Substitution energy, change in volume per atom and maximum gap near the Fermi level computed for tellurium-doped crystals

For 7 tellurium-doped crystals, the table gives the substitution energy, change in volume per atom and maximum gap near the Fermi level as calculated in VASP 6.6.1 at the PBEsol level.

| crystal | crystal structure | defect | substitution energy (eV) | change in volume (%) | max. gap near the Fermi level (eV) |
|---|---|---|---|---|---|
| CaSe | rock salt | Te-doped, cell of 32 atoms | 0.993 | 1.5 | 1.8 |
| Sr4As2O | I4/mmm | Te-doped, cell of 35 atoms | −0.070 | 0.9 | 1.2 |
| Al4SbAs3 | Pmm2 | Te-doped, cell of 32 atoms | 0.311 | −0.3 | 0.8 |
| BaMg2Bi2 | P-3m1 | Te-doped, cell of 30 atoms | −0.496 | 0.2 | 0.6 |
| CsBr | CsCl type | Te-doped, cell of 32 atoms | 3.327 | 1.5 | 3.3 |
| ZnCdSeS | P3m1 | Te-doped, cell of 36 atoms | 0.507 | 2.1 | 0.6 |
| SrTiO3 | cubic perovskite | Te-doped, cell of 35 atoms | 7.974 | 4.0 | 1.2 |

Of all entries, Te-doped SrTiO3 has the highest substitution energy (7.974 eV) and Te-doped BaMg2Bi2 the lowest substitution energy (−0.496 eV). Compared pair by pair, the crystal whose change in volume per atom is larger usually has the higher substitution energy too. Te-doped ZnCdSeS and Te-doped CsBr go against this tendency. Te-doped ZnCdSeS has the larger change in volume per atom (2.1 % against 1.5 %), yet its substitution energy is lower: 0.507 eV against 3.327 eV.